The outward shift of the neighbours and maximum shift of a host atom of oxygen vacancies in crystals that contain oxygen

Below are 9 oxygen vacancies in crystals that contain oxygen with their outward shift of the neighbours and maximum shift of a host atom, each calculated with PBEsol using the unnamed code.

```
crystal	crystal structure	defect	mean outward shift of neighbours (Å)	max. shift of a host atom (Å)
FeSbO4	Cmmm	O vacancy (next to 2 Fe and 1 Sb), cell of 23 atoms	-0.14	0.63
SrCaTi2O6	I-42m	O vacancy (site 2 of 2), cell of 39 atoms	0.10	0.12
MgZnO2	Cmmm	O vacancy (site 2 of 2), cell of 31 atoms	-0.11	0.20
SrTiO3	P4/mmm	O vacancy (site 1 of 2), +1.5% biaxial strain in the (001) plane, cell of 29 atoms	0.08	0.18
Na4SnO4	P-1	O vacancy (site 3 of 4), cell of 35 atoms	-0.28	0.57
Ag2CO3	P2_1/m	O vacancy (3-fold site), cell of 35 atoms	-0.30	0.42
HfTi2WO8	Pmm2	O vacancy (next to 1 Hf and 2 Ti), cell of 23 atoms	0.04	0.13
Ba2LaTaO6	R-3	O vacancy, cell of 39 atoms	0.04	0.31
HfTi2NbO8	Cmm2	O vacancy (site 1 of 4), cell of 23 atoms	-0.06	0.22
```

The outward shift of the neighbours spans from −0.30 Å for the O vacancy in Ag2CO3 to 0.10 Å for the O vacancy in SrCaTi2O6. In general, crystals with a larger outward shift of the neighbours have a smaller maximum shift of a host atom, although the relation is only approximate. Compare the O vacancy in FeSbO4 and the O vacancy in Ag2CO3. The outward shift of the neighbours is larger for the O vacancy in FeSbO4 (−0.14 Å against −0.30 Å), but the maximum shift of a host atom of the O vacancy in FeSbO4 is larger (0.63 Å against 0.42 Å), contrary to the trend. Averaged over the 4 crystals that contain titanium, the outward shift of the neighbours is 0.04 Å. For the rest of the table it is −0.16 Å.